### Surface energy and mean nearest-neighbour distance of films with (10-10) faces

For each of 9 films with (10-10) faces, the surface energy and mean nearest-neighbour distance were calculated with PET-OMat-S, using UPET 0.3.1, and are entered in the table.

<table>
<tr><th>crystal</th><th>crystal structure</th><th>film</th><th>surface energy (J/m²)</th><th>mean nearest-neighbour distance (Å)</th></tr>
<tr><td>Ti(10-10)</td><td>hcp</td><td>10.2 Å</td><td>1.81</td><td>2.852</td></tr>
<tr><td>Al(10-10)</td><td>hcp</td><td>7.4 Å</td><td>0.75</td><td>2.794</td></tr>
<tr><td>Pd(10-10)</td><td>hcp</td><td>19.2 Å</td><td>1.28</td><td>2.747</td></tr>
<tr><td>NiPd5(10-10)</td><td>P-3m1</td><td>4.8 Å</td><td>1.51</td><td>2.574</td></tr>
<tr><td>Ta2NbP3(10-10)</td><td>P-62m</td><td>19.7 Å</td><td>2.35</td><td>2.525</td></tr>
<tr><td>FeGe(10-10)</td><td>P6/mmm</td><td>15.7 Å</td><td>1.25</td><td>2.446</td></tr>
<tr><td>Mn2P(10-10)</td><td>P-62m</td><td>5.2 Å</td><td>1.91</td><td>2.301</td></tr>
<tr><td>Zr2TaC3(10-10)</td><td>P-3m1</td><td>11.2 Å</td><td>3.05</td><td>2.191</td></tr>
<tr><td>V2AlC(10-10)</td><td>P6_3/mmc</td><td>10.1 Å</td><td>2.94</td><td>2.172</td></tr>
</table>

- In crystals whose surface energy is higher, the mean nearest-neighbour distance is mostly smaller.
- Compare Ti(10-10) with FeGe(10-10): Ti(10-10) has the higher surface energy (1.81 J/m² against 1.25 J/m²) but the larger mean nearest-neighbour distance (2.852 Å against 2.446 Å).
- The largest mean nearest-neighbour distance in the table is that of Ti(10-10) (2.852 Å), the smallest that of V2AlC(10-10) (2.172 Å).